# Calculated mean nearest-neighbour distance, band gap and density of crystals of space group P-3m1

I calculated the mean nearest-neighbour distance, band gap and density of 13 crystals of space group P-3m1 with WC, using GPAW, and put the results in the table below. I didn't compute the mean atomic mass. It is simply worked out from the formula. Keep in mind that WC tends to give band gaps smaller than measured.

```
crystal,mean nearest-neighbour distance (Å),mean atomic mass (u),band gap (eV),density (g/cm³)
Cd2SnS3,2.7358,73.3,0.00,5.8
YSc2N3,2.2844,36.8,0.00,5.0
Ti4Al2CN,2.2678,33.9,0.00,4.2
Sn3Te2Se,3.0630,115.1,0.00,6.5
Zr2VC3,2.2282,44.9,0.00,6.6
In3Pt2,2.7241,146.9,0.00,12.3
Hg2SnS3,2.7598,102.7,0.00,8.0
Ti2TaC3,2.1722,52.1,0.00,8.4
CuAgSn2,2.6753,102.2,0.00,8.3
YAl2N3,2.1403,30.8,0.59,5.0
SrAg2S2,2.6771,73.5,0.70,5.7
Cd2HgF6,2.3274,59.9,1.95,7.4
La2SeO2,2.5371,77.8,2.35,6.4
```

I get the largest mean nearest-neighbour distance for Sn3Te2Se, 3.0630 Å, and the smallest mean nearest-neighbour distance for YAl2N3, 2.1403 Å. I see a tendency for a larger mean nearest-neighbour distance to come with a higher mean atomic mass, with a few entries that don't follow it. One case that doesn't fit is Cd2SnS3 compared with CuAgSn2. The mean nearest-neighbour distance of Cd2SnS3 is 2.7358 Å and that of CuAgSn2 is 2.6753 Å, but the mean atomic mass of Cd2SnS3 (73.3 u) is lower than the 102.2 u of CuAgSn2. Another exception is YSc2N3: its mean nearest-neighbour distance is larger than that of Ti2TaC3 (2.2844 Å against 2.1722 Å), yet its mean atomic mass is lower (36.8 u against 52.1 u). The mean nearest-neighbour distance of Cd2SnS3 (2.7358 Å) is very close to that of In3Pt2 (2.7241 Å). Their mean atomic mass is not: I get 73.3 u and 146.9 u.